# Ionisation energy, electron affinity and band gap across films with (001) faces

Here are the ionisation energy, electron affinity and band gap of 12 films with (001) faces, as obtained from HSE06@PBE calculations with GPAW. The crystal structures were relaxed with PBE beforehand, and these calculations use those geometries.

| crystal | crystal structure | film | ionisation energy (eV) | electron affinity (eV) | band gap (eV) |
|---|---|---|---|---|---|
| NaF(001) | rock salt | 7.0 Å | 8.603 | 1.0 | 7.61 |
| KF(001) | rock salt | 16.3 Å | 7.789 | 0.7 | 7.11 |
| Li2CO3(001) | C2/c | 11.5 Å | 7.526 | 0.7 | 6.81 |
| HfO2(001) | – | 13 Å, O at the surface | 7.138 | 1.8 | 5.38 |
| Na3HF2(001) | C2/m | 19.0 Å | 5.441 | 0.7 | 4.73 |
| MgS(001) | rock salt | 7.8 Å | 6.260 | 2.5 | 3.81 |
| Al4GeO8(001) | C2/m | 7.6 Å | 7.929 | 4.5 | 3.40 |
| CaSe(001) | rock salt | 11.9 Å | 5.418 | 2.0 | 3.38 |
| KNa2AuO2(001) | Pnnm | 5.9 Å | 4.367 | 2.1 | 2.29 |
| AgBr(001) | rock salt | 14.6 Å | 6.410 | 4.3 | 2.10 |
| Si(001) | diamond | 10.9 Å, H-capped | 5.361 | 3.5 | 1.84 |
| ZnSb(001) | Pbca | 12.3 Å | 4.843 | 4.2 | 0.68 |

KNa2AuO2(001) sits at the low end with an ionisation energy of 4.367 eV, and NaF(001) at the high end with 8.603 eV. There is a tendency for the ionisation energy to be higher where the band gap is larger. The trend breaks for HfO2(001) and Al4GeO8(001). Although HfO2(001) has the larger band gap of the two (5.38 eV and 3.40 eV), its ionisation energy is lower, at 7.138 eV against 7.929 eV. Al4GeO8(001) and CaSe(001) have nearly the same band gap (3.40 eV and 3.38 eV), but clearly different ionisation energies: 7.929 eV and 5.418 eV.